In the following table, 8 crystals of two elements are compared by their density, maximum zone-centre phonon frequency without LO shift and mean nearest-neighbour distance, as calculated with PBE+SOC in VASP. The mean atomic mass is not a calculated result but follows directly from the chemical formula.

| crystal | mean atomic mass (u) | density (g/cm³) | max. phonon at Γ, no LO shift (cm⁻¹) | mean nearest-neighbour distance (Å) |
|---|---|---|---|---|
| AlSb (zinc blende) | 74.4 | 4.079 | 304.22 | 2.699 |
| InSb (zinc blende) | 118.3 | 5.371 | 164.06 | 2.875 |
| AlCu (CsCl type) | 45.3 | 5.597 | 239.03 | 2.594 |
| AlNi (CsCl type) | 42.8 | 5.872 | 289.35 | 2.506 |
| AlCo (CsCl type) | 43.0 | 6.152 | 327.24 | 2.470 |
| PbS (rock salt) | 119.6 | 7.404 | 46.01 | 2.994 |
| AlRh (CsCl type) | 64.9 | 7.974 | 276.10 | 2.600 |
| HfC (zinc blende) | 95.3 | 9.909 | 548.14 | 2.181 |

There is a general tendency for the mean nearest-neighbour distance to be smaller when the maximum zone-centre phonon frequency without LO shift is higher. Compared with AlCu, AlSb has a higher maximum zone-centre phonon frequency without LO shift (304.22 cm⁻¹ versus 239.03 cm⁻¹) but a larger mean nearest-neighbour distance (2.699 Å versus 2.594 Å), contrary to the general pattern. The largest mean nearest-neighbour distance belongs to PbS (2.994 Å), the smallest to HfC (2.181 Å).